# Computed density and lattice parameter c for crystals of space group C2/m that contain nitrogen

Calculations with LDA in the unnamed code gave the density and lattice parameter c of 9 crystals of space group C2/m that contain nitrogen, which are collected in the table below. As is usual for LDA, the volumes were expected to be slightly too small and the densities therefore slightly too high.

| crystal | density (g/cm³) | c (Å) |
|---|---|---|
| Zr6C5N | 6.959 | 5.6624 |
| TiNbN2 | 7.203 | 5.2483 |
| ScAl3Ga2N6 | 5.415 | 5.0966 |
| Ti6C5N | 5.227 | 5.1985 |
| Y2ScAl3N6 | 5.086 | 5.3030 |
| Sc6C5N | 4.005 | 5.5999 |
| Ti2NbN3 | 6.704 | 5.1924 |
| Hf6C5N | 13.386 | 5.5816 |
| Nb6C5N | 8.108 | 5.4068 |

Knowing the lattice parameter c of a crystal in this table gave little indication of its density. No crystal in the table exceeded Zr6C5N in lattice parameter c (5.6624 Å), and none fell below ScAl3Ga2N6 (5.0966 Å).